Band gaps for a set of crystals that contain oxygen

The band gaps of 20 crystals that contain oxygen were calculated with G0W0@PBE in VASP 6.6.1, and the results are collected in the following table. Prior to these calculations, all structures were relaxed with PBEsol. The mean atomic mass is included for reference. It is derived from the formula rather than from the calculations.

```
crystal     structure  mean atomic mass (u)  band gap (eV)
BeO          wurtzite                  12.5         10.379
Si3GeO8          Immm                  23.7          6.587
Al3GaO6            R3                  24.7          7.332
Mg3ZnO4          C2/m                  25.3          5.462
Li2VSbO6          R-3                  28.3          2.915
NbAlO4         P2_1/c                  30.6          2.799
SnSiO4           Cmmm                  35.1          4.193
CdSnH2O4           Pm                  37.1          2.630
HfTi3O8            Pm                  37.5          5.029
HfTi3O8            Cm                  37.5          4.629
ZrO2         P4_2/nmc                  41.1          5.540
MgZn4CdO6          P3                  41.2          1.918
ZrSnO4             Pc                  45.7          4.608
SiGeSnPbO8         P2                  46.2          1.983
SrTi2PbO6        Imm2                  48.7          3.654
WTeO6          P4/mmm                  50.9          1.935
ZrHf2TiO8        Pmm2                  52.0          3.984
BaSrHfTiO6      F-43m                  54.7          4.039
WO3            P6/mmm                  58.0          1.111
AgAu3O2          R-3m                 121.8          1.572
```

Among these crystals, BeO has the largest band gap (10.379 eV) and WO3 the smallest band gap (1.111 eV). A larger band gap is, for most entries, accompanied by a lower mean atomic mass.

This does not apply to every pair. ZrO2 has a larger band gap than Li2VSbO6 (5.540 eV and 2.915 eV) and nevertheless a higher mean atomic mass (41.1 u and 28.3 u). The tendency is also not followed by ZrSnO4 relative to NbAlO4. The band gap is larger for ZrSnO4 (4.608 eV) than for NbAlO4 (2.799 eV), whereas the mean atomic mass is higher for ZrSnO4 (45.7 u) than for NbAlO4 (30.6 u).